**Computed density and band gap for crystals that contain oxygen**

This table covers 15 crystals that contain oxygen. For each crystal it gives the density and band gap. The values come from calculations with PBE in VASP 6.6.1.

<table>
<tr><th>crystal</th><th>structure</th><th>density (g/cm³)</th><th>band gap (eV)</th></tr>
<tr><td>Al2SiO5</td><td>C2/c</td><td>3.87</td><td>5.548</td></tr>
<tr><td>La2SO6</td><td>C2/c</td><td>5.35</td><td>4.755</td></tr>
<tr><td>ZrHf2SiO8</td><td>Cm</td><td>6.42</td><td>3.612</td></tr>
<tr><td>Ba2LaTaO6</td><td>Fm-3m</td><td>6.83</td><td>3.460</td></tr>
<tr><td>BaCaYAsO6</td><td>F-43m</td><td>5.34</td><td>3.406</td></tr>
<tr><td>Si3SnO8</td><td>P3</td><td>2.54</td><td>3.308</td></tr>
<tr><td>LaYSc2O6</td><td>Pm</td><td>4.95</td><td>3.306</td></tr>
<tr><td>Mg8ZnCdO10</td><td>R-3m</td><td>4.40</td><td>2.232</td></tr>
<tr><td>LaYGeO4</td><td>I4mm</td><td>5.60</td><td>0.610</td></tr>
<tr><td>Ba2LaRuO6</td><td>R-3</td><td>6.37</td><td>0.319</td></tr>
<tr><td>CrInFeO4</td><td>R3m</td><td>5.56</td><td>0.000</td></tr>
<tr><td>TaIrO4</td><td>Cmmm</td><td>10.44</td><td>0.000</td></tr>
<tr><td>LaYTi2O6</td><td>Pm</td><td>5.26</td><td>0.000</td></tr>
<tr><td>V2O3</td><td>R-3m</td><td>2.63</td><td>0.000</td></tr>
<tr><td>Cu2GeO4</td><td>I4_1/amd</td><td>5.30</td><td>0.000</td></tr>
</table>

There is no clear link between the band gap and the density in this set. Take the 3 crystals that contain silicon. Their band gaps average 4.156 eV. The remaining crystals average 1.507 eV. The results here use PBE. It usually overestimates volumes slightly, which makes densities slightly too low.